## A look at distance to the site's neighbours and change in volume per atom in antimony-doped crystals that contain selenium

What follows are the calculated distance to the site's neighbours and change in volume per atom of 12 antimony-doped crystals that contain selenium. The method was r2SCAN, and the program was VASP 6.6.1.

| crystal | crystal structure | defect | mean distance to neighbours (Å) | change in volume (%) |
|---|---|---|---|---|
| Te5Se | C2 | Sb-doped, cell of 36 atoms | 2.8616 | -0.94 |
| MgHgTeSe | R3m | Sb-doped, cell of 32 atoms | 2.7350 | -0.56 |
| Na3BiSe4 | I-43m | Sb-doped, cell of 32 atoms | 2.4946 | -0.29 |
| ZnCd3Te3Se | R3m | Sb-doped, cell of 32 atoms | 2.6736 | -0.20 |
| Hg4Te3Se | P-43m | Sb-doped, cell of 32 atoms | 2.7279 | 0.56 |
| Zn3TeSeS | P3m1 | Sb-doped, cell of 36 atoms | 2.5467 | 0.85 |
| Pb2SeS | P4/nmm | Sb-doped, cell of 32 atoms | 3.1031 | 0.91 |
| Cd4TeSeS2 | Pmm2 | Sb-doped, cell of 32 atoms | 2.7718 | 1.19 |
| Hg4Se3S | P3m1 | Sb-doped, cell of 32 atoms | 2.7102 | 1.59 |
| Ge2SnTe2Se | P3m1 | Sb-doped, cell of 24 atoms | 2.9405 | 1.82 |
| Be3CdSeS3 | P3m1 | Sb-doped, cell of 32 atoms | 2.3672 | 1.83 |
| YHSe | P-6m2 | Sb-doped, cell of 24 atoms | 3.0197 | 2.45 |

Knowing the distance to the site's neighbours of a crystal here says little about its change in volume per atom.